Calculated quantities: band gaps. Set: 20 crystals that contain nitrogen. Method: PBE0@PBE. Program: GPAW. The geometries are those obtained from an earlier relaxation with PBEsol. Mean atomic masses are obtained from the formulas, not from the calculations.

```
crystal       structure  band gap (eV)  mean atomic mass (u)
La8Se3N4O3           Pm           2.56                 80.68
LaTaN2O            Fmmm           2.47                 72.77
Hf3Sn3N8             R3           2.92                 71.69
Y2AsN              P3m1           2.54                 66.69
LuAlN2           P4/mmm           2.56                 57.49
YNbSN2            P-6m2           1.80                 48.38
Ga3InN4            P3m1           2.47                 47.50
Hf2Si3GeN8           Cm           3.65                 44.71
Y3AlGa2N6            Cm           3.46                 43.10
InAlN2           Pmn2_1           2.82                 42.45
GaN         zinc blende           3.67                 41.87
Ca3AsN             Pnma           2.57                 41.83
HfSi2N4             R3m           4.38                 41.53
SiGeSnN4             Cm           3.02                 39.35
CsCdN3O6             R3           4.92                 34.85
GaBPN              P3m1           2.02                 31.38
GaAlN2           Pmc2_1           5.02                 31.18
Al3Ga2BN6            Cm           5.08                 26.27
LiMgN              Pnma           4.13                 15.08
AlB3N4            P-43m           5.63                 14.43
```

Of all entries, AlB3N4 has the largest band gap, 5.63 eV, and YNbSN2 the smallest, 1.80 eV. In general, where the band gap is larger, the mean atomic mass is lower. Hf3Sn3N8 and GaBPN deviate from this tendency. Hf3Sn3N8 has the larger band gap of the two (2.92 eV against 2.02 eV), yet its mean atomic mass is higher than that of GaBPN (71.69 u against 31.38 u). A close match in band gap between La8Se3N4O3 and Ca3AsN (2.56 eV, 2.57 eV) is accompanied by a clear difference in mean atomic mass (80.68 u, 41.83 u).